**Computed in-plane Young's modulus and mean nearest-neighbour distance across sheets that contain zirconium**

For 13 sheets that contain zirconium, the in-plane Young's modulus and mean nearest-neighbour distance were calculated with PET-OMat-S using UPET. The results are given below.

| crystal | in-plane Young's modulus (N/m) | mean nearest-neighbour distance (Å) |
|---|---|---|
| ZrPtSe4 | 43.5 | 2.58 |
| ZrSnSe4 | 46.0 | 2.71 |
| ZrSn3SeS7 | 55.9 | 2.57 |
| ZrSe2 | 58.4 | 2.71 |
| ZrWSe4 | 63.5 | 2.59 |
| ZrS2 | 69.5 | 2.57 |
| ZrW2MoSe8 | 72.0 | 2.57 |
| ZrHfTa2Se8 | 72.9 | 2.63 |
| ZrTaSe4 | 73.3 | 2.63 |
| ZrS3 | 79.9 | 2.35 |
| ZrTiS6 | 81.2 | 2.30 |
| Zr2BrN2Cl | 121.5 | 2.38 |
| ZrO2 | 146.2 | 2.13 |

Across the table, the mean nearest-neighbour distance generally falls as the in-plane Young's modulus rises. The tendency does not hold for ZrHfTa2Se8 and ZrSn3SeS7. The in-plane Young's modulus of ZrHfTa2Se8 is higher, 72.9 N/m against 55.9 N/m, but its mean nearest-neighbour distance, 2.63 Å, is larger than that of ZrSn3SeS7, 2.57 Å.